### Change in volume per atom and maximum gap near the Fermi level for point defects in crystals that contain sulfur

Calculated values (GFN1-xTB, tblite 0.8.0) of the change in volume per atom and maximum gap near the Fermi level are tabulated for 13 point defects in crystals that contain sulfur.

```
crystal     crystal structure                      defect  change in volume (%)  max. gap near the Fermi level (eV)
WMoS4                   P-6m2   N-doped, cell of 24 atoms                 -1.25                               0.223
TiS2                 I4_1/amd  Sb-doped, cell of 24 atoms                 -4.11                               0.254
WMo3Se5S3                P3m1                     11.1% N                 -1.18                               0.324
W4TeS7                   P3m1   P-doped, cell of 36 atoms                 -0.64                               0.329
W2Mo2Se5S3               P3m1  Cr-doped, cell of 36 atoms                 -1.93                               0.394
MoSeS                   P-3m1  Sb-doped, cell of 36 atoms                 -1.40                               0.459
WMoSe3S                  P3m1                      25% Bi                  3.13                               0.535
W3MoSe3S5                  Cm                       10% P                 -1.24                               0.557
WS2                       R3m                       25% V                 -4.34                               0.659
W2SeS3                   C2/m  Cr-doped, cell of 24 atoms                 -2.14                               0.814
WMo3S8                     Cm  Ta-doped, cell of 48 atoms                 -0.79                               0.917
W2Se3S                     Cm                    8.33% Nb                 -1.35                               1.129
W2MoS6                     Cm  Nb-doped, cell of 36 atoms                 -0.84                               1.383
```

Change in volume per atom: maximum for WMoSe3S with 25% Bi (3.13 %), minimum for WS2 with 25% V (-4.34 %). No clear relation between the change in volume per atom and the maximum gap near the Fermi level is seen in this table.